Given below are band gap, elastic constant C11, Debye temperature and Poisson's ratio of 17 crystals of space group P-4m2, as calculated with PBE using VASP 6.6.1. Band gaps calculated with PBE are usually smaller than measured ones.

```
crystal     band gap (eV)  C11 (GPa)  elastic Debye temperature (K)  Poisson's ratio
GeC3                  1.4     554.85                        1049.95            0.153
ZrTiPd2Sn2            0.5     192.77                         310.06            0.310
Ge2SnPb               0.0      71.71                         196.95            0.268
InBN2                 0.7     373.72                         638.87            0.273
SiGe3                 0.2     140.67                         393.59            0.195
GaInAs2               0.0      98.65                         269.19            0.258
MgZnO2                1.9     204.14                         472.43            0.340
Al3GaSb2P2            0.8     119.70                         349.38            0.258
Ga2AsN                0.0     138.47                         367.51            0.292
CdPbAs2               0.0      66.57                         172.89            0.326
MgHgSe2               0.6      69.76                         178.74            0.347
ZnCdSe2               0.7      81.16                         217.67            0.325
SnC3                  0.2     386.27                         681.97            0.237
InAuP2                0.0     159.82                         216.07            0.338
Si7Ge                 0.5     175.41                         570.94            0.211
SiC3                  1.3     629.99                        1446.60            0.141
Al2SbP                0.6     118.97                         367.95            0.259
```

A tendency is seen: as the Debye temperature rises, the Poisson's ratio mostly falls. Against this trend, the Poisson's ratio of MgZnO2 (0.340) is higher than that of Ge2SnPb (0.268), even though the Debye temperature of MgZnO2 (472.43 K) is higher than that of Ge2SnPb (196.95 K).

One more exception concerns InBN2 and GaInAs2. The Debye temperature is higher for InBN2 (638.87 K) than for GaInAs2 (269.19 K), while the Poisson's ratio of InBN2 (0.273) is higher than that of GaInAs2 (0.258). For the series SiC3 0.141, GeC3 0.153, SnC3 0.237, one element is replaced by the next heavier member of its group each time. The Poisson's ratio rises at every step.